**Ionisation energy, electron affinity and minimum direct gap in films with (100) faces**

Using GPAW 26.7.0 and HSE06@PBE, I worked out the ionisation energy, electron affinity and minimum direct gap of 7 films with (100) faces. The results are gathered in the table. The atomic positions and cells had been relaxed with PBE before I ran these calculations.

```
crystal	crystal structure	film	ionisation energy (eV)	electron affinity (eV)	minimum direct gap (eV)
HfGeO4(100)	Cmmm	6.5 Å	9.314	6.2	3.15
Al2InP3(100)	Cmc2_1	6.0 Å	6.271	4.2	2.42
Al2SeS(100)	Pmn2_1	5.6 Å	5.401	4.1	1.77
GaPSe4(100)	I-4	9.0 Å	6.445	4.3	2.23
MgZnF4(100)	–	13 Å, F at the surface	10.857	4.3	6.69
Ge4Se5S3(100)	C2	5.1 Å	5.790	4.3	1.52
Te5Se(100)	C2	11.7 Å	5.422	4.4	1.14
```

The largest minimum direct gap in the table belongs to MgZnF4(100), at 6.69 eV, and the smallest to Te5Se(100), at 1.14 eV. Crystals with a larger minimum direct gap mostly turn out to have a higher ionisation energy as well. Al2InP3(100) and GaPSe4(100) break the pattern. With 2.42 eV, Al2InP3(100) has the larger minimum direct gap (against 2.23 eV for GaPSe4(100)), while its ionisation energy of 6.271 eV is lower than the 6.445 eV of GaPSe4(100). The 4 crystals that contain selenium average 1.67 eV in minimum direct gap. The remaining ones average 4.09 eV.